For 8 crystals that contain aluminium we compute the maximum zone-centre phonon frequency without LO shift, minimum optical phonon frequency and mean nearest-neighbour distance with PBEsol, using VASP, and collect the results in the table below.

| crystal | structure | max. phonon at Γ, no LO shift (cm⁻¹) | min. optical phonon at Γ (cm⁻¹) | mean nearest-neighbour distance (Å) |
|---|---|---|---|---|
| MgSc2Al | Heusler | 284 | 212.0 | 2.976 |
| AlGaAg2O4 | C2/m | 581 | -54.5 | 2.065 |
| YAlRh3 | cubic perovskite | 526 | -106.4 | 2.410 |
| Al6Ag | R-3 | 293 | 100.2 | 2.824 |
| ZnAl7 | P4/mmm | 324 | 111.2 | 2.821 |
| Al2Rh | antifluorite | 312 | 254.4 | 2.520 |
| TiAl4 | I4/mmm | 305 | 88.4 | 2.793 |
| Sr2AlSbO6 | Fm-3m | 814 | -93.5 | 2.085 |

Among these crystals, Sr2AlSbO6 has the highest maximum zone-centre phonon frequency without LO shift, 814 cm⁻¹, and MgSc2Al the lowest, 284 cm⁻¹. On the whole, the mean nearest-neighbour distance falls as the maximum zone-centre phonon frequency without LO shift rises, although the trend admits exceptions. ZnAl7 and Al2Rh depart from the trend. With a maximum zone-centre phonon frequency without LO shift of 324 cm⁻¹, ZnAl7 exceeds Al2Rh (312 cm⁻¹), yet the mean nearest-neighbour distance of ZnAl7, 2.821 Å, is larger than that of Al2Rh, 2.520 Å. In the table, a negative frequency denotes an imaginary one, and an imaginary frequency indicates that the structure is not stable in this form.